What follows are calculated energy above the bulk and mean nearest-neighbour distance for 12 sheets that contain hafnium. I did the calculations in UPET 0.3.1 at the PET-MAD-S 1.6+D3(BJ) level.

<table>
<tr><th>crystal</th><th>form</th><th>energy above the bulk (J/m²)</th><th>mean nearest-neighbour distance (Å)</th></tr>
<tr><td>HfTiN2Cl2</td><td>single layer</td><td>0.25</td><td>2.1876</td></tr>
<tr><td>ZrHfN2Cl2</td><td>2 layers</td><td>0.23</td><td>2.3263</td></tr>
<tr><td>HfPtS4</td><td>2 layers</td><td>0.39</td><td>2.4300</td></tr>
<tr><td>Hf2TiS6</td><td>single layer</td><td>0.38</td><td>2.4760</td></tr>
<tr><td>ZrHf4S10</td><td>2 layers</td><td>0.36</td><td>2.5421</td></tr>
<tr><td>HfS2</td><td>single layer</td><td>0.34</td><td>2.5427</td></tr>
<tr><td>ZrHfS4</td><td>2 layers</td><td>0.35</td><td>2.5457</td></tr>
<tr><td>HfSnS4</td><td>2 layers</td><td>0.33</td><td>2.5533</td></tr>
<tr><td>HfPtSe4</td><td>2 layers</td><td>0.37</td><td>2.5714</td></tr>
<tr><td>HfSeS</td><td>5 layers</td><td>0.35</td><td>2.5832</td></tr>
<tr><td>HfSe2</td><td>5 layers</td><td>0.34</td><td>2.6638</td></tr>
<tr><td>Zr2HfSe6</td><td>3 layers</td><td>0.34</td><td>2.6701</td></tr>
</table>

Of all the crystals here, Zr2HfSe6 has the largest mean nearest-neighbour distance, 2.6701 Å, and HfTiN2Cl2 the smallest mean nearest-neighbour distance, 2.1876 Å. Mean nearest-neighbour distance and energy above the bulk don't seem to be connected here in any obvious way.